For 10 crystals of three elements, the table gives the mean nearest-neighbour distance and minimum direct gap, as calculated with PBE+D3(BJ) in SIESTA. No calculation is needed for the mean atomic mass, which follows from the formula.

```
crystal,structure,mean atomic mass (u),mean nearest-neighbour distance (Å),minimum direct gap (eV)
In2CdTe4,I-4,121.8,2.839,0.8
LiAgSe,P4/nmm,64.6,2.589,1.0
GaAlAs2,Pmn2_1,61.6,2.469,1.2
ZnCd3S4,Cm,66.4,2.445,1.5
Al2SeS,P3m1,41.2,2.397,2.4
KZnF3,cubic perovskite,32.3,2.220,5.5
MgZnO2,R-3m,30.4,2.121,2.9
MgZn3O4,P-43m,35.6,1.982,1.4
AlGaO3,Cm,28.9,1.840,3.1
Mg2SiO4,spinel,20.1,1.794,4.8
```

The minimum direct gap tends to be smaller where the mean atomic mass is higher. An exception: the mean atomic mass of ZnCd3S4 is higher than that of GaAlAs2 (66.4 u against 61.6 u), but its minimum direct gap is larger (1.5 eV against 1.2 eV).

Likewise, KZnF3 has a higher mean atomic mass than AlGaO3 (32.3 u compared with 28.9 u), whereas its minimum direct gap is larger (5.5 eV compared with 3.1 eV). Range of the minimum direct gap: from 0.8 eV for In2CdTe4 to 5.5 eV for KZnF3.